For this exercise we took 12 crystals of two elements and calculated their bulk modulus and mean nearest-neighbour distance with PBEsol, using the unnamed code. The results are in the table.

```
crystal	bulk modulus (GPa)	mean nearest-neighbour distance (Å)
Si5C7 (C2)	222	1.74
Al2W (Cmmm)	157	2.68
Sn3Sb (Pmmm)	57	3.04
W2C (CdI2 type)	335	2.11
Cu4W (I4/m)	201	2.49
AlCu2 (I4/mmm)	146	2.52
SnC (zinc blende)	135	2.18
W2C (P-31m)	358	2.09
SnC (wurtzite)	136	2.18
InTe (Pnnm)	31	2.86
Ti3Pd (Cu3Au type)	144	2.82
Zn2Ge (cubic Laves)	81	2.73
```

When we sorted the crystals by bulk modulus, the mean nearest-neighbour distance mostly went the other way: where the bulk modulus was higher, the mean nearest-neighbour distance was usually smaller. The trend breaks for Al2W and SnC (zinc blende). Although the bulk modulus of Al2W is higher (157 GPa, compared with 135 GPa for SnC (zinc blende)), the mean nearest-neighbour distance of Al2W is larger (2.68 Å, compared with 2.18 Å). We found a further exception when we compared AlCu2 with SnC (wurtzite). The bulk modulus of AlCu2 was higher, at 146 GPa against 136 GPa, while its mean nearest-neighbour distance was larger, at 2.52 Å against 2.18 Å. The largest mean nearest-neighbour distance in the table belonged to Sn3Sb, with 3.04 Å, and the smallest to Si5C7, with 1.74 Å.